**A survey of crystals of space group P4/mmm that contain nitrogen: computed formation energy, density of states near the Fermi level and lattice parameter a**

The table below collects the formation energy, density of states near the Fermi level and lattice parameter a of 6 crystals of space group P4/mmm that contain nitrogen, all of which were calculated at the AM05 level with SIESTA.

\begin{tabular}{lrrr}
\hline
crystal & formation energy (eV/atom) & DOS within 0.2 eV of the Fermi level (states/eV per atom) & a (Å) \\
\hline
TiInCN & -0.009 & 0.3 & 3.1362 \\
CrInCN & 0.756 & 0.6 & 3.1485 \\
ZrInCN & -0.233 & 0.2 & 3.2485 \\
SrMnNO2 & -1.642 & 0.3 & 3.9242 \\
SrFeNO2 & -1.405 & 0.4 & 3.9447 \\
SrGaNO2 & -1.193 & 1.0 & 4.0066 \\
\hline
\end{tabular}

The highest formation energy in the set belongs to CrInCN (0.756 eV/atom), and the lowest to SrMnNO2 (-1.642 eV/atom). On the whole, the lattice parameter a and the formation energy move in opposite directions: where the lattice parameter a is larger, the formation energy is usually lower. One departure from the trend concerns SrGaNO2 and SrMnNO2. Although the lattice parameter a of SrGaNO2 is larger, at 4.0066 Å compared with 3.9242 Å, its formation energy is higher, -1.193 eV/atom against -1.642 eV/atom.